**Computed longitudinal speed of sound, Debye temperature and elastic constant C44 of crystals that contain sodium**

All 11 crystals that contain sodium in the table were run through UPET 0.3.1 with PET-OMat-S+D3(BJ) to obtain their longitudinal speed of sound, Debye temperature and elastic constant C44.

\begin{tabular}{lrrr}
\hline
crystal & longitudinal speed of sound (km/s) & elastic Debye temperature (K) & C44 (GPa) \\
\hline
CsNaPb2Br6 (P4/mmm) & 2.73 & 137.6 & 4.28 \\
CsNaPb2Cl6 (P4/mmm) & 3.10 & 169.0 & 5.67 \\
Cs2NaYCl6 (Fm-3m) & 3.30 & 195.4 & 8.63 \\
Cs2NaScCl6 (Fm-3m) & 3.62 & 225.1 & 12.34 \\
NaLi5Bi2 (P3m1) & 3.41 & 250.1 & 13.83 \\
NaBeBi (P6\_3/mmc) & 3.60 & 258.2 & 13.67 \\
Na3SbS3 (R3c) & 4.08 & 280.9 & 20.37 \\
Na2PdC2 (P-3m1) & 4.76 & 320.7 & 9.44 \\
NaLi5Sb2 (P3m1) & 4.36 & 327.6 & 15.27 \\
Na2S (antifluorite) & 5.43 & 350.6 & 17.51 \\
NaLaMgMoO6 (F-43m) & 6.22 & 423.0 & 27.01 \\
\hline
\end{tabular}

On the whole, Debye temperature and elastic constant C44 rise together. Where the Debye temperature is higher, the elastic constant C44 is mostly higher too. Compared with NaLi5Bi2, Na2PdC2 has a higher Debye temperature, 320.7 K against 250.1 K, and nevertheless a lower elastic constant C44, 9.44 GPa against 13.83 GPa. Also off the trend are NaLi5Sb2 and Na3SbS3. The Debye temperature of NaLi5Sb2 is higher (327.6 K against 280.9 K), while its elastic constant C44 is lower than that of Na3SbS3 (15.27 GPa against 20.37 GPa). Mean elastic constant C44: 7.73 GPa for the 4 crystals that contain caesium, 16.73 GPa for all others. Looking down the elastic constant C44 column, the values run from 4.28 GPa for CsNaPb2Br6 to 27.01 GPa for NaLaMgMoO6.